## Mean nearest-neighbour distance, density and formation energy of crystals of space group Pmm2 that contain tellurium

The table lists the mean nearest-neighbour distance, density and formation energy of 11 crystals of space group Pmm2 that contain tellurium, calculated with rev-vdW-DF2 in VASP. We take the mean atomic mass from the formula. It is not a calculation result.

```
crystal     mean nearest-neighbour distance (Å)  density (g/cm³)  formation energy (eV/atom)  mean atomic mass (u)
Cd4TeSeS2                                2.7106              6.0                      -0.362                    90
Mo2Te3Se                                 2.6663              7.5                      -0.350                   109
TiReMo2Te8                               2.7263              7.9                      -0.269                   121
V2WMoTe8                                 2.6932              7.8                      -0.206                   117
VWMo2Te8                                 2.7120              8.0                      -0.205                   121
NbW2MoTe8                                2.7413              8.5                      -0.197                   131
TiSiTe2                                  2.7127              5.5                      -0.195                    83
FeNiTeSe                                 2.3876              6.8                      -0.172                    80
TaW2MoTe8                                2.7441              9.0                      -0.163                   139
ReMo3Te8                                 2.7148              8.2                      -0.148                   125
NiCuTeSe                                 2.4401              7.0                      -0.110                    82
```

TaW2MoTe8 tops the table in mean nearest-neighbour distance with 2.7441 Å. FeNiTeSe sits at the bottom with 2.3876 Å. A larger mean nearest-neighbour distance usually goes with a higher mean atomic mass in this set. The trend fails for TiSiTe2 against V2WMoTe8: TiSiTe2 leads in mean nearest-neighbour distance (2.7127 Å against 2.6932 Å), but its mean atomic mass is lower (83 u against 117 u). TiReMo2Te8 and TiSiTe2 share almost the same mean nearest-neighbour distance (2.7263 Å, 2.7127 Å) and still differ clearly in mean atomic mass (121 u, 83 u).